Density of states near the Fermi level and net spin moment per atom of films with (11-20) faces: calculated values

This table collects density of states near the Fermi level and net spin moment per atom for 7 films with (11-20) faces, all obtained from r2SCAN+rVV10 calculations in VASP. The geometries used here come from an earlier relaxation with PBEsol.

\begin{tabular}{lrrrr}
\hline
crystal & crystal structure & film & DOS within 0.2 eV of the Fermi level (states/eV per atom) & net moment per atom (μB) \\
\hline
FeNi(11-20) & WC type & 8.6 Å & 0.614 & 1.81 \\
CoNi(11-20) & R-3m & 4.9 Å & 1.043 & 1.34 \\
Co3Si2(11-20) & P-6m2 & 3.8 Å & 0.854 & 0.80 \\
FePdSi4(11-20) & R-3m & 3.8 Å & 0.428 & 0.23 \\
Co3Ge2(11-20) & P-6m2 & 7.8 Å & 0.626 & 0.70 \\
CrB2(11-20) & P6/mmm & 7.4 Å & 0.461 & 0.39 \\
TiTaSiGe(11-20) & – & 7 Å, Ge at the surface & 0.591 & 0.13 \\
\hline
\end{tabular}

Sorting by density of states near the Fermi level shows a tendency: a higher density of states near the Fermi level is usually paired with a larger net spin moment per atom. Co3Si2(11-20) departs from the tendency relative to FeNi(11-20): a higher density of states near the Fermi level (0.854 states/eV per atom against 0.614 states/eV per atom) with a smaller net spin moment per atom (0.80 μB against 1.81 μB). For the 3 crystals that contain silicon, the mean net spin moment per atom is 0.39 μB, compared with 1.06 μB for the others. FeNi(11-20) and Co3Ge2(11-20) have nearly the same density of states near the Fermi level (0.614 states/eV per atom and 0.626 states/eV per atom) but clearly different net spin moments per atom (1.81 μB and 0.70 μB).